Calculated distance to the site's neighbours and change in volume per atom of point defects in crystals that contain nitrogen

For 7 point defects in crystals that contain nitrogen, the distance to the site's neighbours and change in volume per atom were calculated with UPET 0.3.1 at the PET-MAD-S 1.6 level and are given in the table.

```
crystal  crystal structure                                             defect  mean distance to neighbours (Å)  change in volume (%)
InN              rock salt                          S-doped, cell of 32 atoms                           2.5185                  3.58
TaNbCN                P3m1                                           11.1% Se                           2.4495                  3.60
MoN               P6_3/mmc                                           2.78% Na                           2.2968                  0.34
Zr2HfN3              P-3m1                                            16.7% C                           2.2894                  1.51
TiMoN2               P-6m2  5.56% C, +0.8% biaxial strain in the (0001) plane                           2.1700                  0.19
Ti4CN3               Pm-3m                                             25% Nb                           2.1547                  3.01
Al2PN                  R3m                                           7.14% Si                           1.8012                 -0.40
```

There is a tendency for the change in volume per atom to be larger in crystals whose distance to the site's neighbours is larger. One exception is MoN with 2.78% Na. Its distance to the site's neighbours is larger than that of Ti4CN3 with 25% Nb (2.2968 Å against 2.1547 Å), but its change in volume per atom, 0.34 %, is smaller than that of Ti4CN3 with 25% Nb, 3.01 %. Of all crystals in the table, S-doped InN has the largest distance to the site's neighbours, at 2.5185 Å. Al2PN with 7.14% Si has the smallest, at 1.8012 Å. For TiMoN2 with 5.56% C and Ti4CN3 with 25% Nb, the distance to the site's neighbours is nearly the same (2.1700 Å, 2.1547 Å), whereas the change in volume per atom is 0.19 % for TiMoN2 with 5.56% C and 3.01 % for Ti4CN3 with 25% Nb.